# Crystals of four elements: calculated degree of spin polarisation near the Fermi level and density of states near the Fermi level

Using AM05 in VASP 6.6.1, we computed the degree of spin polarisation near the Fermi level and density of states near the Fermi level of 9 crystals of four elements. The table summarizes what came out. Structural relaxation was done separately, with PBE, ahead of the calculations reported here.

```
crystal     structure  degree of spin polarisation (%)  DOS within 0.2 eV of the Fermi level (states/eV per atom)
ZrNbCrN3         I4mm                              2.2                                                      0.384
ZrTi3CrN5        I4mm                             10.4                                                      0.387
K2IrMoO6       P4/mmm                             11.6                                                      0.414
BaSrRu2O6       Fm-3m                             14.4                                                      0.596
BaHfTi2O6         R32                             44.2                                                      0.404
MnFe2Co2Ni     P4/mmm                             57.9                                                      0.954
NaLiMn2S4        Pmm2                             58.8                                                      0.455
ScTaFe3Pt3      P-4m2                             86.1                                                      0.665
V2CuAuTe4       P-6m2                             91.8                                                      0.937
```

Of the crystals listed, MnFe2Co2Ni has the highest density of states near the Fermi level (0.954 states/eV per atom) and ZrNbCrN3 has the lowest density of states near the Fermi level (0.384 states/eV per atom). Sorting by degree of spin polarisation near the Fermi level and by density of states near the Fermi level gives broadly similar orders, since crystals with a higher degree of spin polarisation near the Fermi level tend to have a higher density of states near the Fermi level. When ScTaFe3Pt3 and MnFe2Co2Ni are compared, the tendency is reversed: ScTaFe3Pt3 has the higher degree of spin polarisation near the Fermi level, 86.1 % against 57.9 %, yet its density of states near the Fermi level is lower, 0.665 states/eV per atom against 0.954 states/eV per atom.